Here are 12 crystals of space group Amm2 that contain antimony with their minimum direct gap and density. The values come from r2SCAN calculations run in VASP.

```
crystal,minimum direct gap (eV),density (g/cm³)
K2NbSbO6,2.3,5.1
TlSbF8,2.2,5.8
Al4SbP3,0.8,3.0
B4SbP3,0.7,4.1
AlGa3Sb4,0.5,5.2
Al2Ga2SbP3,0.5,3.8
Ga4SbP3,0.4,4.6
AlIn3Sb4,0.4,5.3
AlGa3SbP3,0.4,4.2
AlIn3Sb2P2,0.4,4.9
AlGaIn2Sb3As,0.3,5.2
AlB3Sb4,0.2,5.4
```

The highest density belongs to TlSbF8 (5.8 g/cm³), the lowest to Al4SbP3 (3.0 g/cm³). Minimum direct gap and density don't follow each other in any obvious way here. With only one element changing down its group, the density goes up and down: B4SbP3 4.1 g/cm³, Al4SbP3 3.0 g/cm³, Ga4SbP3 4.6 g/cm³. For the 6 crystals that contain phosphorus, the density averages 4.1 g/cm³. The others average 5.3 g/cm³.